# Minimum optical phonon frequency and mean nearest-neighbour distance for a set of crystals that contain selenium

Calculations with LDA in CP2K 2026.2 have given us the minimum optical phonon frequency and mean nearest-neighbour distance of 8 crystals that contain selenium, which are set out in the table below.

| crystal | min. optical phonon at Γ (cm⁻¹) | mean nearest-neighbour distance (Å) |
|---|---|---|
| InTlSe2 (I4/mcm) | 15 | 2.80 |
| Cs4TiSe4 (P-43m) | 25 | 2.89 |
| InSe (I4/mcm) | −46 | 2.79 |
| Al2TeSe2 (R3m) | −66 | 2.58 |
| TiSnSeS3 (P3m1) | 32 | 2.49 |
| SnSe (P4/nmm) | 52 | 2.84 |
| CrSe2 (P6_3/mmc) | 27 | 2.39 |
| Al2TeSe (R3m) | 56 | 2.53 |

The minimum optical phonon frequency and the mean nearest-neighbour distance do not appear to be connected in any clear way for these crystals. The largest mean nearest-neighbour distance in the table belongs to Cs4TiSe4 (2.89 Å), and the smallest to CrSe2 (2.39 Å).

This table reports the computed phonon frequencies, with imaginary frequencies given as negative numbers. Any such value indicates that the structure is not stable in its present form.